### Table of effective hole mass, minimum direct gap and formation energy for crystals of three elements

Calculations with PBE in SIESTA give the effective hole mass, minimum direct gap and formation energy of the 7 crystals of three elements shown in the table.

```
crystal          hole mass (mₑ)  minimum direct gap (eV)  formation energy (eV/atom)
Cd7Se2S5 (R3m)            0.336                    0.666                       -0.65
Al4SbAs3 (R3m)            0.250                    0.715                       -0.40
YGaN2 (Pmc2_1)            1.191                    1.381                       -1.07
La4S3N2 (Pnnm)            1.193                    1.684                       -2.03
BaGeO3 (P6_3mc)           2.194                    3.012                       -2.17
MgHfO3 (Cmce)             1.465                    3.436                       -3.13
SiCO4 (C222_1)            1.971                    6.328                       -1.72
```

Of the crystals listed, BaGeO3 has the largest effective hole mass (2.194 mₑ) and Al4SbAs3 the smallest effective hole mass (0.250 mₑ). A larger minimum direct gap tends to go with a larger effective hole mass. Al4SbAs3 departs from this: its minimum direct gap is larger than that of Cd7Se2S5 (0.715 eV against 0.666 eV), yet its effective hole mass is smaller (0.250 mₑ against 0.336 mₑ). For the 3 crystals that contain oxygen, the mean effective hole mass is 1.877 mₑ, against 0.743 mₑ for the others.